**Calculated values: density of states near the Fermi level and distance to the site's neighbours of point defects in crystals that contain niobium**

For 12 point defects in crystals that contain niobium, the density of states near the Fermi level and distance to the site's neighbours given below were calculated with GFN1-xTB using tblite.

| crystal | crystal structure | defect | DOS within 0.4 eV of the Fermi level (states/eV per atom) | mean distance to neighbours (Å) |
|---|---|---|---|---|
| NbSi3C4 | P3m1 | Ta-doped, cell of 32 atoms | 0.42 | 2.1424 |
| NbSe2 | – | 4.17% P, sheet | 0.95 | 2.4018 |
| NbWS4 | – | Ta-doped, sheet, cell of 36 atoms | 0.54 | 2.4534 |
| NbMo3Se8 | Pmm2 | S-doped, cell of 24 atoms | 0.31 | 2.4624 |
| NbSeS | – | 25% Ta, sheet | 0.92 | 2.5197 |
| NbWMo2S8 | Pmm2 | Se-doped, cell of 24 atoms | 0.29 | 2.5375 |
| NbW2MoS8 | P-6m2 | As-doped, cell of 36 atoms | 0.35 | 2.5540 |
| NbMoS4 | P-6m2 | Cl-doped, cell of 24 atoms | 0.40 | 2.5752 |
| NbWSeS3 | – | 16.7% Cl, sheet | 0.48 | 2.5798 |
| Nb3S4 | P6_3/m | Ti-doped, cell of 28 atoms | 0.95 | 2.5939 |
| NbMo3Se4S4 | P3m1 | As-doped, cell of 36 atoms | 0.43 | 2.6099 |
| NbS2 | – | Cl-doped, sheet, cell of 36 atoms | 0.78 | 2.8595 |

The 5 crystals that contain molybdenum have a mean density of states near the Fermi level of 0.36 states/eV per atom. For the others, the mean is 0.72 states/eV per atom. Knowing the density of states near the Fermi level of one of these crystals gives little indication of its distance to the site's neighbours.